In the table below are the band gap, formation energy and effective hole mass of 11 crystals of four elements. These values were not taken from elsewhere but calculated by us with MS2 in GPAW 26.7.0. Unlike the other columns, the mean atomic mass was not calculated but taken from the formula of each crystal.

| crystal | band gap (eV) | mean atomic mass (u) | formation energy (eV/atom) | hole mass (mₑ) |
|---|---|---|---|---|
| AlGaCdTe4 (I-4) | 1.7 | 102.8 | −0.42 | 0.319 |
| ZrMnIrGe (F-43m) | 0.8 | 102.8 | −0.51 | 0.345 |
| TiMnIrGe (F-43m) | 0.6 | 91.9 | −0.65 | 0.375 |
| AlGaAg2Se4 (I-4) | 1.1 | 78.5 | −0.51 | 0.368 |
| In4SeC2S (I-4) | 0.6 | 74.3 | 0.17 | 0.153 |
| GaIn2AsP2 (Imm2) | 0.9 | 72.7 | −0.28 | 0.169 |
| Zn4TeSeS2 (Cm) | 1.3 | 66.5 | −0.62 | 0.344 |
| Al4Sb2AsP (I-42m) | 1.1 | 57.2 | −0.41 | 0.268 |
| Li2ScBiS4 (C2/m) | 1.8 | 49.5 | −1.37 | 0.677 |
| YScAl2N4 (P4mm) | 0.5 | 30.5 | −1.41 | 0.385 |
| NaCNO (R3m) | 4.8 | 16.3 | −0.91 | 2.412 |

In most cases, the crystals whose effective hole mass is larger are those whose formation energy is lower. This tendency does not hold everywhere. NaCNO has a larger effective hole mass than YScAl2N4 (2.412 mₑ against 0.385 mₑ), yet its formation energy of −0.91 eV/atom is higher than the −1.41 eV/atom of YScAl2N4.